Below you will find 14 crystals that contain caesium, together with their density and volume per atom. These numbers were calculated using VASP 6.6.1 and PBE. The mean atomic mass in the table is not a result of the calculations. It follows directly from the chemical formula.

| crystal | structure | density (g/cm³) | volume per atom (Å³) | mean atomic mass (u) |
|---|---|---|---|---|
| CsNi2 | I4/mmm | 6.1 | 22.6 | 83.4 |
| CsSe2 | cubic Laves | 5.5 | 29.4 | 97.0 |
| CsAgAs | P-6m2 | 5.2 | 33.8 | 105.2 |
| Cs3Ru | Cu3Au type | 4.5 | 45.7 | 125.0 |
| CsCu4 | Pm-3m | 4.0 | 32.4 | 77.4 |
| Cs2CdSi | P4/mmm | 3.6 | 46.4 | 101.6 |
| Cs4La3B | Cmmm | 3.5 | 56.8 | 119.9 |
| Cs3Ge2S3 | R-3m | 3.4 | 39.4 | 80.0 |
| CsLiGe2S4 | P4/mmm | 3.3 | 25.6 | 51.7 |
| CsBr2 | R-3m | 3.2 | 51.2 | 97.6 |
| CsB3N3 | P-62m | 2.9 | 17.0 | 29.6 |
| Cs3Al | Cu3Au type | 2.7 | 66.2 | 106.4 |
| Cs3KSb | P4mm | 2.6 | 72.6 | 111.9 |
| Cs4Sn | Pm-3m | 2.3 | 92.0 | 130.1 |

There is a tendency here: the larger the volume per atom, the higher the mean atomic mass. It does not hold for every pair. Compared with Cs3Ru, Cs3Al has the larger volume per atom (66.2 Å³ against 45.7 Å³), yet its mean atomic mass of 106.4 u is lower than the 125.0 u of Cs3Ru. Of the crystals in the table, Cs4Sn has the largest volume per atom, at 92.0 Å³, and CsB3N3 has the smallest, at 17.0 Å³.